### Calculated defect formation energy and gap between filled and empty levels of point defects in crystals that contain indium

Here we collect the defect formation energy and gap between filled and empty levels of 11 point defects in crystals that contain indium. The values come from calculations with r2SCAN, run in VASP.

```
crystal       crystal structure                                             defect  defect formation energy (eV)  gap between filled and empty levels (eV)
GaIn4As5                    R3m         As vacancy (site 4 of 5), cell of 29 atoms                           2.8                                       0.0
InCu7O4                    C2/m                  In interstitial, cell of 37 atoms                           1.1                                       0.0
AlInBiAs                     Pm                  As interstitial, cell of 33 atoms                           1.4                                       0.0
Ga3InSb3As                 Amm2                  Cu interstitial, cell of 33 atoms                           1.4                                       0.0
Al3In3Sb4As2               P3m1  Al-on-In antisite (site 1 of 3), cell of 48 atoms                          −0.1                                       0.1
In4SbAs2P                  P3m1                As-on-Sb antisite, cell of 32 atoms                          −0.5                                       0.0
Al3Ga2In3N8                P3m1          N vacancy (site 6 of 8), cell of 47 atoms                           3.4                                       0.0
In2Se3                     P6_1         Se vacancy (site 3 of 3), cell of 29 atoms                           0.4                                       1.5
InAgGeSe4                   I-4                       In vacancy, cell of 34 atoms                           3.7                                       0.5
In4AsPN2                  I-42m                 As-on-P antisite, cell of 32 atoms                           0.2                                       0.0
AlGa3In2N6                 P3m1         In vacancy (site 1 of 2), cell of 35 atoms                           5.7                                       0.2
```

In this table, the defect formation energy of the In vacancy in AlGa3In2N6 is the highest, at 5.7 eV. That of the As-on-Sb antisite in In4SbAs2P is the lowest, at −0.5 eV. Knowing the gap between filled and empty levels of a crystal here says little about its defect formation energy. The mean defect formation energy is 3.3 eV for the 4 crystals that contain gallium. It is 0.9 eV for the remaining ones. Only neutral defects are considered. The energies are for atoms exchanged with the pure elements.